# Distance to the site's neighbours and change in volume per atom of point defects in crystals that contain indium

For 14 point defects in crystals that contain indium, distance to the site's neighbours and change in volume per atom were computed. The method was CHGNet 0.3.0+D3(BJ), and the program was the chgnet package. The table shows the results.

```json
[
  {"crystal": "Ga3InSe3S", "crystal structure": "P3m1", "defect": "Pb-doped, cell of 32 atoms", "mean distance to neighbours (Å)": 2.811, "change in volume (%)": 1.30},
  {"crystal": "GaIn3Se4", "crystal structure": "P3m1", "defect": "Sb-doped, cell of 32 atoms", "mean distance to neighbours (Å)": 2.790, "change in volume (%)": 0.60},
  {"crystal": "In4AsP3", "crystal structure": "P-43m", "defect": "Se-doped, cell of 32 atoms", "mean distance to neighbours (Å)": 2.747, "change in volume (%)": 0.71},
  {"crystal": "Ga2In2Se3S", "crystal structure": "P3m1", "defect": "12.5% Pb", "mean distance to neighbours (Å)": 2.719, "change in volume (%)": 1.10},
  {"crystal": "InSe", "crystal structure": "R3m", "defect": "25% Ir", "mean distance to neighbours (Å)": 2.479, "change in volume (%)": -8.48},
  {"crystal": "GaInAs2", "crystal structure": "R3m", "defect": "Si-doped, cell of 28 atoms", "mean distance to neighbours (Å)": 2.475, "change in volume (%)": -0.39},
  {"crystal": "Ga3InTe4", "crystal structure": "P3m1", "defect": "6.25% As", "mean distance to neighbours (Å)": 2.447, "change in volume (%)": -1.74},
  {"crystal": "Ga3InS4", "crystal structure": "P3m1", "defect": "Si-doped, cell of 32 atoms", "mean distance to neighbours (Å)": 2.258, "change in volume (%)": -0.56},
  {"crystal": "Ga5InAs6", "crystal structure": "Cm", "defect": "10% Fe", "mean distance to neighbours (Å)": 2.237, "change in volume (%)": -0.90},
  {"crystal": "Ga3InO6", "crystal structure": "Cm", "defect": "16.7% Pb", "mean distance to neighbours (Å)": 2.159, "change in volume (%)": 6.13},
  {"crystal": "GaInN2", "crystal structure": "P-4m2", "defect": "Sn-doped, cell of 32 atoms", "mean distance to neighbours (Å)": 2.089, "change in volume (%)": 2.00},
  {"crystal": "AlInO3", "crystal structure": "Cm", "defect": "16.7% Sn", "mean distance to neighbours (Å)": 2.032, "change in volume (%)": 0.06},
  {"crystal": "LiInO2", "crystal structure": "P4/nmm", "defect": "12.5% Mn, +1.5% biaxial strain in the (001) plane", "mean distance to neighbours (Å)": 2.030, "change in volume (%)": 0.81},
  {"crystal": "Al7InN8", "crystal structure": "P3m1", "defect": "3.12% C", "mean distance to neighbours (Å)": 1.934, "change in volume (%)": 0.35}
]
```

The distance to the site's neighbours is largest for Pb-doped Ga3InSe3S (2.811 Å) and smallest for Al7InN8 with 3.12% C (1.934 Å). Here the change in volume per atom says little about the distance to the site's neighbours. No clear trend is seen. For the 4 crystals that contain selenium, the distance to the site's neighbours averages 2.700 Å. For the remaining crystals it averages 2.241 Å.